Calculations with r2SCAN in GPAW provided the densities of states near the Fermi level of 12 crystals of space group P-6m2, which are summarized in the table below. Structural relaxation had been done separately, with PBE+D3(BJ), prior to the calculations reported here. The mean atomic mass requires no calculation of the crystal. It is obtained from the formula alone.

```json
[
  {"crystal": "WPI", "DOS within 0.2 eV of the Fermi level (states/eV per atom)": 0.53, "mean atomic mass (u)": 114},
  {"crystal": "TaMoS4", "DOS within 0.2 eV of the Fermi level (states/eV per atom)": 0.38, "mean atomic mass (u)": 68},
  {"crystal": "ZnSiN2", "DOS within 0.2 eV of the Fermi level (states/eV per atom)": 0.25, "mean atomic mass (u)": 30},
  {"crystal": "PtTeS", "DOS within 0.2 eV of the Fermi level (states/eV per atom)": 0.53, "mean atomic mass (u)": 118},
  {"crystal": "WPBr", "DOS within 0.2 eV of the Fermi level (states/eV per atom)": 0.84, "mean atomic mass (u)": 98},
  {"crystal": "VSbP2I2", "DOS within 0.2 eV of the Fermi level (states/eV per atom)": 0.52, "mean atomic mass (u)": 81},
  {"crystal": "ZnGeN2", "DOS within 0.2 eV of the Fermi level (states/eV per atom)": 0.34, "mean atomic mass (u)": 42},
  {"crystal": "NbVSe4", "DOS within 0.2 eV of the Fermi level (states/eV per atom)": 0.45, "mean atomic mass (u)": 77},
  {"crystal": "WPCl", "DOS within 0.2 eV of the Fermi level (states/eV per atom)": 0.61, "mean atomic mass (u)": 83},
  {"crystal": "TaWSe2S2", "DOS within 0.2 eV of the Fermi level (states/eV per atom)": 0.41, "mean atomic mass (u)": 98},
  {"crystal": "FeB3N4", "DOS within 0.2 eV of the Fermi level (states/eV per atom)": 0.15, "mean atomic mass (u)": 18},
  {"crystal": "YNbTe2Se2", "DOS within 0.2 eV of the Fermi level (states/eV per atom)": 0.77, "mean atomic mass (u)": 99}
]
```

The mean atomic mass and the density of states near the Fermi level tend to rise together: a higher mean atomic mass usually comes with a higher density of states near the Fermi level. Against this trend, PtTeS has a higher mean atomic mass than WPBr (118 u versus 98 u), and still the density of states near the Fermi level of PtTeS is lower: 0.53 states/eV per atom against 0.84 states/eV per atom. Averaged over the 3 crystals that contain nitrogen, the density of states near the Fermi level is 0.25 states/eV per atom. For the remaining crystals the average is 0.56 states/eV per atom. It should be kept in mind that these calculations do not establish whether each crystal can actually be made. Some are known only as computed structures.